We calculated the energy above the bulk, minimum direct gap and effective hole mass of 11 sheets that contain oxygen with rev-vdW-DF2, using VASP 6.6.1. The results are listed below.

```
crystal	form	energy above the bulk (J/m²)	minimum direct gap (eV)	hole mass (mₑ)
Tl2O	2 layers	0.30	0.902	0.4
GeO	5 layers	0.50	1.361	1.3
LiSbO2	3 layers	0.23	1.761	0.7
PtO2	3 layers	0.39	1.928	2.0
WMo3O12	2 layers	0.28	2.091	1.2
Hg2MoO4	2 layers	0.55	2.122	0.9
TiGeO3	single layer	0.18	2.126	1.3
WMoO6	single layer	0.30	2.143	1.2
V2PbO6	single layer	0.71	2.216	3.3
BiClO	single layer	0.38	3.414	0.8
HfSnO3	single layer	0.19	3.906	1.6
```

The energy above the bulk is highest for V2PbO6, at 0.71 J/m², and lowest for TiGeO3, at 0.18 J/m². The energy above the bulk does not follow the effective hole mass in any clear way here.